Listed below are 10 crystals that contain fluorine together with their minimum optical phonon frequency and mean nearest-neighbour distance. All values were calculated with CHGNet 0.3.0+D3(BJ) using the chgnet package.

```
crystal	min. optical phonon at Γ (cm⁻¹)	mean nearest-neighbour distance (Å)
CsPbF3 (cubic perovskite)	23	2.63
CsKMnF4 (I4mm)	53	2.33
RbKMnF4 (I4mm)	69	2.28
KMnTlF4 (I4mm)	52	2.26
YF3 (ReO3 type)	35	2.19
KNiF3 (cubic perovskite)	118	2.18
KNaMnF4 (I4mm)	-123	2.17
InF3 (ReO3 type)	22	2.09
ScF3 (ReO3 type)	107	2.03
CrF2 (P2_1/c)	83	2.03
```

In this table, mean nearest-neighbour distance and minimum optical phonon frequency do not appear to be related in any clear way. The mean nearest-neighbour distance of YF3, 2.19 Å, is close to that of KNaMnF4, 2.17 Å. The minimum optical phonon frequency, however, is 35 cm⁻¹ for YF3 and -123 cm⁻¹ for KNaMnF4. The phonon frequencies are tabulated with imaginary ones written as negative. Any negative value thus shows that this form of the structure is not stable.